For 11 crystals that contain zirconium I calculated the band gaps with LAK, using VASP 6.6.1. The results are in the table. All structures had been relaxed with r2SCAN first, and the calculations here were done on those. Unlike the other columns, the mean atomic mass came from the formula alone.

```
crystal,structure,band gap (eV),mean atomic mass (u)
ZrHfO4,C2/m,5.37,55.6
Zr3HfO8,Amm2,4.82,48.3
Sr2ZrHfO6,Pmm2,4.26,54.1
Ba2ZrHfO6,Fm-3m,4.10,64.0
ZrHfO4,P4/mmm,4.02,55.6
ZrSnPb2Se6,Cm,1.25,109.8
Zr3TiN4,I4/mmm,0.00,47.2
Zr2TiMoSi4,Pm,0.00,54.8
ZrHf3Ti2N6,C2/m,0.00,67.2
Zr2TiVSi4,Pmm2,0.00,49.2
ZrTi2N3,C2/c,0.00,38.2
```

In this table the mean atomic mass and the band gap showed no clear relation. I split the table into the 5 crystals that contain oxygen and the remainder. The mean band gap was 4.51 eV for the first group and 0.21 eV for the second.